**The surface energy and mean nearest-neighbour distance of films with (010) faces**

This section collects the surface energy and mean nearest-neighbour distance of 8 films with (010) faces. Every value was obtained from rigid-ion Morse calculations carried out in LAMMPS.

| crystal | crystal structure | film | surface energy (J/m²) | mean nearest-neighbour distance (Å) |
|---|---|---|---|---|
| ZrO2(010) | Pca2_1 | 10.2 Å | 2.844 | 2.080 |
| ZrTiO4(010) | P2/c | 11.0 Å | 2.833 | 1.917 |
| GeO2(010) | Pbcn | 13.5 Å | 1.716 | 1.809 |
| SiGeO4(010) | Cmmm | 9.2 Å | 1.952 | 1.781 |
| MgZnO2(010) | Pmc2_1 | 16.8 Å | 1.218 | 1.952 |
| MgSc2GeO6(010) | P2_1/c | 8.0 Å | 1.829 | 1.908 |
| Mg2SiO4(010) | Pbam | 8.8 Å | 1.715 | 1.839 |
| SrZnO2(010) | Pnma | 8.3 Å | 1.371 | 2.067 |

Within this set, the surface energy of a crystal gives little indication of its mean nearest-neighbour distance. Among all entries, the largest mean nearest-neighbour distance is found for ZrO2(010) and the smallest mean nearest-neighbour distance for SiGeO4(010), with values of 2.080 Å and 1.781 Å respectively.